### Calculated volumes per atom for crystals that contain tin

For this exercise we calculated the volumes per atom of 16 crystals that contain tin with PBE, using GPAW, and collected the results in the table. No calculation is behind the mean atomic mass. The formula of each crystal determines it.

```
crystal	mean atomic mass (u)	volume per atom (Å³)
Ge2SnPb (P3m1)	118	31.4
SrSnB2O6 (R-3)	32	12.3
Zn2AuSn2 (Ccc2)	113	22.0
Hf4TiSiGeSnO16 (Pmmm)	52	11.6
GeSn3C2 (Pm)	75	20.2
ZrSn2 (Fddd)	110	23.0
SiGe2Sn (C2/m)	73	25.7
Sn2Pb2TeS3 (Pmmm)	109	28.1
Cu2AuPdSn4 (P2/m)	113	20.8
BaZrIn3Sn3 (P4mm)	116	27.3
GeSnO2 (R-3m)	56	15.0
CuAg2Sn (P2_1/m)	99	17.9
SnPb4Te4Se (Imm2)	154	33.8
Mn3Al3IrSn (P-6m2)	70	14.3
Sn2CO6 (C222)	38	16.7
GeSnN2 (I-42d)	55	14.8
```

Crystals with a larger volume per atom mostly have a higher mean atomic mass as well, although this is a tendency rather than a strict rule. The tendency does not hold for SiGe2Sn and Cu2AuPdSn4. The volume per atom of SiGe2Sn is larger, 25.7 Å³ against 20.8 Å³, but its mean atomic mass, 73 u, is lower than that of Cu2AuPdSn4, 113 u. The 3 crystals that contain lead have a mean volume per atom of 31.1 Å³, the others one of 18.6 Å³.